Mean nearest-neighbour distance, layer spacing and minimum direct gap of sheets that contain sulfur

Below are 8 sheets that contain sulfur with their mean nearest-neighbour distance, layer spacing and minimum direct gap, each calculated with r2SCAN+D3(BJ) using VASP.

```
crystal,form,mean nearest-neighbour distance (Å),layer spacing (Å),minimum direct gap (eV)
Ga2SeS,4 layers,2.3925,7.89,1.79
MoS2,5 layers,2.4008,6.18,1.77
MoSeS,5 layers,2.4457,6.35,1.05
W2Se3S,3 layers,2.4676,6.49,1.18
ZrSn2Se3S3,2 layers,2.6005,6.14,1.05
ZrHf2Se5S,2 layers,2.6208,6.18,1.02
Zr2Se3S,2 layers,2.6249,6.13,0.88
BiSb3Te3S3,2 layers,2.7961,9.97,0.53
```

Where the mean nearest-neighbour distance is larger, the minimum direct gap is mostly smaller. Compare W2Se3S and MoSeS: the mean nearest-neighbour distance is 2.4676 Å against 2.4457 Å, the minimum direct gap 1.18 eV against 1.05 eV, so W2Se3S combines a larger mean nearest-neighbour distance with a minimum direct gap that is larger. The largest minimum direct gap belongs to Ga2SeS, the smallest to BiSb3Te3S3.